We consider 7 point defects in crystals that contain titanium. Their gap between filled and empty levels and maximum atomic spin moment were calculated with CP2K at the LDA level and are listed below. Before the present calculations, all structures were relaxed with PBEsol.

```
crystal  crystal structure                                                             defect  gap between filled and empty levels (eV)  max. spin moment of an atom (μB)
TiSi3C4               P3m1                                  Ti interstitial, cell of 33 atoms                                      0.00                              0.00
TiGeO3                   –                                  Sb-doped, sheet, cell of 30 atoms                                      0.05                              0.15
PbTiO3                P4mm                                                             25% Bi                                      0.16                              0.23
ZrTiO4               I-4m2  Bi-doped, −1% biaxial strain in the (001) plane, cell of 30 atoms                                      0.13                              0.24
TiPN3                 Amm2                                        P vacancy, cell of 29 atoms                                      0.00                              0.41
TiO2                  Imma                        5% N, +3% biaxial strain in the (100) plane                                      0.35                              0.75
MgTiO3                 R-3                                Ti-on-Mg antisite, cell of 40 atoms                                      0.00                              0.79
```

Of the crystals listed, the Ti-on-Mg antisite in MgTiO3 has the largest maximum atomic spin moment, 0.79 μB, and the Ti interstitial in TiSi3C4 the smallest, 0.00 μB. Knowing the maximum atomic spin moment of a crystal in this table does not allow a reliable estimate of its gap between filled and empty levels.